### Computed density of states near the Fermi level, mean nearest-neighbour distance and density for crystals that contain lead

For 12 crystals that contain lead, the density of states near the Fermi level, mean nearest-neighbour distance and density were obtained from vdW-DF-cx calculations in SIESTA and are collected in the following table.

```
crystal,structure,DOS within 0.2 eV of the Fermi level (states/eV per atom),mean nearest-neighbour distance (Å),density (g/cm³)
Al4SiPb,R3m,0.44,2.692,4.490
Li2SnPbS5,P3m1,0.34,2.610,4.526
Ga4SiPb,R3m,0.44,2.720,6.548
SiGePb2,C2/m,0.38,2.573,6.847
GePb,zinc blende,0.18,2.771,7.089
ZnPbTe2,R-3m,0.15,2.990,7.647
Ge2Pb3C,I-4m2,0.32,2.586,7.691
Pb2PH,P3m1,0.28,2.589,7.860
WPbSe4,P2/m,0.36,2.602,7.940
Au2PbP2,Cmcm,0.34,2.411,10.459
TlPb2,P6/mmm,0.51,3.290,11.106
TlPt5Pb,P4/mmm,0.43,2.819,17.770
```

Among the crystals considered, TlPb2 has the highest density of states near the Fermi level, at 0.51 states/eV per atom, while the lowest density of states near the Fermi level, 0.15 states/eV per atom, is obtained for ZnPbTe2. The density of states near the Fermi level does not vary in any systematic way with the mean nearest-neighbour distance for these crystals. A mean density of states near the Fermi level of 0.42 states/eV per atom is obtained for the 3 crystals that contain silicon, and one of 0.32 states/eV per atom for the remaining crystals.